Calculated distance to the site's neighbours and change in volume per atom of iodine-doped crystals

The table reports distance to the site's neighbours and change in volume per atom for 12 iodine-doped crystals. These values were not measured but calculated, with PBE+D3(BJ) in VASP.

```
crystal     crystal structure                                                               defect  mean distance to neighbours (Å)  change in volume (%)
WS2                  P6_3/mmc                                            I-doped, cell of 24 atoms                            2.789                   3.2
GaInTeSe                P-6m2                                            I-doped, cell of 32 atoms                            2.968                   0.6
TeSe                   P3_221  I-doped, +1.6% biaxial strain in the (0001) plane, cell of 24 atoms                            3.042                   1.5
NbWSe2S2                P-6m2                                            I-doped, cell of 24 atoms                            2.732                   0.6
PtTeS                    P3m1                                            I-doped, cell of 27 atoms                            2.696                   0.8
Te                     P3_221                                            I-doped, cell of 27 atoms                            3.249                   0.8
Mo4Te4Se3S               P3m1                                            I-doped, cell of 36 atoms                            2.753                  -0.1
VWS4                    P-6m2                                            I-doped, cell of 24 atoms                            2.741                   1.6
SbBr3                    C2/m                                            I-doped, cell of 32 atoms                            3.000                   1.0
ScSbTe2Se                 R3m                                            I-doped, cell of 35 atoms                            2.955                   0.4
ZrMoS4                  P-6m2  I-doped, −1.6% biaxial strain in the (0001) plane, cell of 24 atoms                            2.915                   3.5
PtSe2               CdI2 type                                            I-doped, cell of 27 atoms                            2.695                   2.7
```

A clear correlation between distance to the site's neighbours and change in volume per atom is not found in the present data. A mean change in volume per atom of 0.7 % is obtained for the 6 crystals that contain tellurium, and one of 2.1 % for the rest.